Table of point defects in crystals that contain oxygen with their gap between filled and empty levels, outward shift of the neighbours and maximum shift of a host atom

Below you'll find gap between filled and empty levels, outward shift of the neighbours and maximum shift of a host atom for 11 point defects in crystals that contain oxygen. These are calculated values (LDA, run in GPAW).

```
crystal     crystal structure                                                                                         defect  gap between filled and empty levels (eV)  mean outward shift of neighbours (Å)  max. shift of a host atom (Å)
WPbO4                  I4_1/a                                                                    W vacancy, cell of 23 atoms                                      0.60                                  0.88                          1.063
ZrHfO4                  P-4m2                         Zr vacancy, −0.75% biaxial strain in the (001) plane, cell of 23 atoms                                      0.00                                  0.09                          0.258
BaSrTi2O6                  Cm                                                      O vacancy (site 3 of 4), cell of 29 atoms                                      0.00                                  0.09                          0.145
Ba3SrTa2O9              P-3m1                                                      O vacancy (6-fold site), cell of 29 atoms                                      0.10                                  0.03                          0.179
Ge4SN4O                    Cm                                                     Ge vacancy (4-fold site), cell of 29 atoms                                      0.08                                 -0.01                          0.246
Mg2ZnO3                 P-3m1  O vacancy (next to 3 Mg and 3 Zn), +1.2% biaxial strain in the (0001) plane, cell of 23 atoms                                      1.93                                 -0.04                          0.138
SiGeSn2O8                Immm                                      O vacancy (next to 1 Ge, 1 Si and 1 Sn), cell of 23 atoms                                      1.73                                 -0.18                          0.696
GeO2                   P3_221                                                                    O vacancy, cell of 26 atoms                                      3.40                                 -0.26                          0.342
Si3GeO8                    C2                                                     Si vacancy (site 2 of 2), cell of 23 atoms                                      0.99                                 -0.29                          0.727
SiGeO4                   P2_1                                                      O vacancy (site 1 of 4), cell of 23 atoms                                      3.73                                 -0.30                          0.665
NaAlH2CO5                Imma                                                                    C vacancy, cell of 39 atoms                                      3.50                                 -0.43                          1.402
```

As a rule, a larger outward shift of the neighbours goes along with a smaller gap between filled and empty levels in this table, though it doesn't hold for every pair. It doesn't hold for the W vacancy in WPbO4 and the Ge vacancy in Ge4SN4O. With 0.88 Å against -0.01 Å, the W vacancy in WPbO4 has the larger outward shift of the neighbours of the two, yet its gap between filled and empty levels (0.60 eV) is larger than that of the Ge vacancy in Ge4SN4O (0.08 eV).